We calculated the effective electron mass and band gap for 9 crystals that contain strontium using PBEsol in VASP, and the results are gathered in the table. The crystal structures were relaxed beforehand with r2SCAN, a different method from the one used for the values here. Keep in mind that the mean atomic mass is simply worked out from the formula and is not an output of the calculations.

```
crystal,electron mass (mₑ),mean atomic mass (u),band gap (eV)
Ba2SrTi3O9 (P-3m1),0.56,43.32,1.740
SrHfAl2O6 (P4/mmm),0.55,41.61,2.083
Ba2SrSn4PbO12 (I4/mmm),0.20,61.82,1.037
Sr3Hf2O7 (I4/mmm),0.50,60.99,3.584
BaSrHfSnO6 (Pmmm),0.34,61.81,3.432
Sr3Ti2O7 (I4/mmm),0.58,39.22,1.862
BaSr2Ti3O9 (P-3m1),0.55,40.01,1.753
Sr3Sn2O7 (I4/mmm),0.32,51.02,2.195
BaSrZr2O6 (Pmm2),0.50,50.34,3.192
```

As a rough rule in this set, the larger the effective electron mass, the lower the mean atomic mass, with some pairs breaking the pattern. The trend does not hold for Ba2SrTi3O9 compared with BaSr2Ti3O9. Although Ba2SrTi3O9 has the larger effective electron mass, 0.56 mₑ against 0.55 mₑ, its mean atomic mass of 43.32 u is higher than the 40.01 u of BaSr2Ti3O9. If you separate out the 3 crystals that contain tin, their mean effective electron mass comes to 0.29 mₑ. The remaining crystals have a mean of 0.54 mₑ.